The band gaps of 17 crystals that contain scandium were computed at the PBEsol level with SIESTA 5.4.2. The table below collects the results. Structural relaxation had been done earlier with r2SCAN, and those structures were used as input. The mean atomic mass was not a result of the calculations. It followed directly from the formula.

| crystal | band gap (eV) | mean atomic mass (u) |
|---|---|---|
| Ba2ScSnO6 (Fm-3m) | 0.0 | 53 |
| Sc5InN6 (C2/m) | 0.5 | 35 |
| YSc3In4N8 (P3m1) | 1.1 | 50 |
| ScNi2 (cubic Laves) | 0.0 | 54 |
| Sc2O3 (C2/m) | 3.7 | 28 |
| ScInN2 (Pmc2_1) | 1.7 | 47 |
| ScZn4InO7 (P6_3/mmc) | 1.4 | 41 |
| YScAlN3 (Imm2) | 0.4 | 34 |
| LaScO3 (cubic perovskite) | 2.7 | 46 |
| Y2Sc2AlInSb6 (P2/m) | 0.0 | 95 |
| ScCdCuO3 (P3m1) | 0.0 | 45 |
| Sc3AlN4 (P2/m) | 0.2 | 27 |
| ScBP2 (P-3m1) | 0.0 | 29 |
| ScTa2AlO8 (P1) | 3.1 | 47 |
| Na3Sc3Ga2N6 (P-6) | 0.0 | 31 |
| Sc4GaN5 (R-3m) | 0.3 | 32 |
| Sc4Al3N7 (R3m) | 0.2 | 26 |

Averaged over the 6 crystals that contain oxygen, the band gap was 1.8 eV. For the remaining crystals the mean was 0.4 eV. In these results, band gap and mean atomic mass did not appear to be related in any clear way.